# Calculated minimum direct gap and ionisation energy of sheets that contain oxygen

Using GPAW 26.7.0 with LDA, we computed the minimum direct gap and ionisation energy of 12 sheets that contain oxygen, and the table reports the results. Prior to these calculations, the structures were relaxed with r2SCAN+D3(BJ).

```
crystal           form  minimum direct gap (eV)  ionisation energy (eV)
AgNO2         3 layers                      1.3                   6.648
PbO           3 layers                      2.4                   5.049
ZnCdH4O4  single layer                      2.2                   4.293
Bi2S2O        2 layers                      0.6                   5.255
AsPO4         2 layers                      4.2                   8.998
MgH2O2        3 layers                      3.4                   4.566
CaH2O2        2 layers                      4.0                   5.100
SnO           3 layers                      1.8                   4.557
AlHO2         2 layers                      5.0                   5.845
PtO2          4 layers                      1.9                   7.391
CdMoTeO6      2 layers                      3.0                   8.139
Hg4TeSO8  single layer                      2.2                   7.100
```

The data give no clear sign that the minimum direct gap depends on the ionisation energy. Among these crystals, AsPO4 has the highest ionisation energy, 8.998 eV, and ZnCdH4O4 the lowest, 4.293 eV. A mean ionisation energy of 4.951 eV is found for the 4 crystals that contain hydrogen, compared with 6.642 eV for the rest.